This table gives the linear thermal expansion coefficient at 300 K and volume per atom of 6 crystals of space group P-4m2. The values are results of calculations with PET-OMAD-S in UPET 0.3.1.

| crystal | linear thermal expansion at 300 K (×10⁻⁶/K) | volume per atom (Å³) |
|---|---|---|
| Zn2SO | 5.41 | 15.14 |
| Be2SeS | 6.77 | 15.49 |
| Be2TeS | 9.97 | 17.94 |
| Zn4Te3Se | 10.56 | 26.54 |
| B2SbP | 4.35 | 14.37 |
| MgCd3Te4 | 5.46 | 34.02 |

The volume per atom and the linear thermal expansion coefficient at 300 K tend to rise together. Where the volume per atom is larger, the linear thermal expansion coefficient at 300 K is mostly larger too. Not every pair follows this. MgCd3Te4 has a volume per atom of 34.02 Å³, and Be2TeS one of 17.94 Å³. The linear thermal expansion coefficient at 300 K of MgCd3Te4 is smaller, however, at 5.46 ×10⁻⁶/K compared with 9.97 ×10⁻⁶/K. At the top of the range lies MgCd3Te4, with a volume per atom of 34.02 Å³. At the bottom lies B2SbP, with 14.37 Å³.